### Volume per atom, formation energy and density for crystals of space group Cmcm that contain magnesium

The volume per atom, formation energy and density given below for 13 crystals of space group Cmcm that contain magnesium were obtained from r2SCAN calculations performed with VASP 6.6.1. The mean atomic mass listed in the table is not a calculated quantity but follows directly from the chemical formula.

| crystal | volume per atom (Å³) | formation energy (eV/atom) | density (g/cm³) | mean atomic mass (u) |
|---|---|---|---|---|
| NaMg2 | 25.59 | 0.098 | 1.549 | 23.9 |
| MgAl2 | 17.81 | 0.024 | 2.433 | 26.1 |
| NaMgPO3 | 12.64 | -1.772 | 2.765 | 21.0 |
| MgVO3 | 13.86 | -2.856 | 2.953 | 24.6 |
| MgTi2O5 | 11.37 | -3.324 | 3.652 | 25.0 |
| LaMg2 | 28.31 | -0.036 | 3.666 | 62.5 |
| MgGeO3 | 9.09 | -2.262 | 5.294 | 29.0 |
| MgSnO3 | 10.82 | -2.203 | 5.864 | 38.2 |
| MgAg | 18.65 | -0.156 | 5.884 | 66.1 |
| MgZnAg | 17.71 | 0.012 | 6.176 | 65.9 |
| MgHf2O5 | 13.09 | -3.666 | 7.315 | 57.7 |
| MgZn3Ag2 | 16.09 | -0.010 | 7.502 | 72.7 |
| MgBi2 | 28.52 | -0.018 | 8.584 | 147.4 |

MgBi2 shows the largest volume per atom of all entries, 28.52 Å³. At the other end of the range lies MgGeO3, with 9.09 Å³. The formation energy and the volume per atom are positively correlated in this set, in that a higher formation energy usually goes together with a larger volume per atom. The trend does not hold for MgAl2 and LaMg2. The formation energy is higher for MgAl2 (0.024 eV/atom) than for LaMg2 (-0.036 eV/atom), but the volume per atom of MgAl2, 17.81 Å³, is smaller than the 28.31 Å³ of LaMg2. The mean volume per atom is 11.81 Å³ for the 6 crystals that contain oxygen and 21.81 Å³ for those that do not.